# Overview of the maximum atomic spin moment, energy above the bulk and band gap of sheets that contain nickel

The following table contains calculated maximum atomic spin moment, energy above the bulk and band gap for 8 sheets that contain nickel. The calculations were done with PBE+D3(BJ) in GPAW 26.7.0.

\begin{tabular}{lrrrr}
\hline
crystal & form & max. spin moment of an atom (μB) & energy above the bulk (J/m²) & band gap (eV) \\
\hline
TiNiCl6 & 2 layers & 1.5 & 0.22 & 1.3 \\
NiCl2 & 3 layers & 1.5 & 0.24 & 1.1 \\
NiBr2 & 2 layers & 1.4 & 0.26 & 0.7 \\
NiI2 & 2 layers & 1.3 & 0.29 & 0.2 \\
CaNiPI & 2 layers & 0.3 & 0.40 & 0.0 \\
NiICl & 3 layers & 1.4 & 0.33 & 0.0 \\
Ni3CuI8 & 2 layers & 1.2 & 0.32 & 0.0 \\
Ni2CuI6 & 2 layers & 1.2 & 0.30 & 0.0 \\
\hline
\end{tabular}

As a rule, though with some exceptions, I find a larger maximum atomic spin moment for crystals whose band gap is larger. This does not hold for NiI2 and NiICl. Although the band gap of NiI2 is larger (0.2 eV compared with 0.0 eV), its maximum atomic spin moment of 1.3 μB is smaller than the 1.4 μB of NiICl.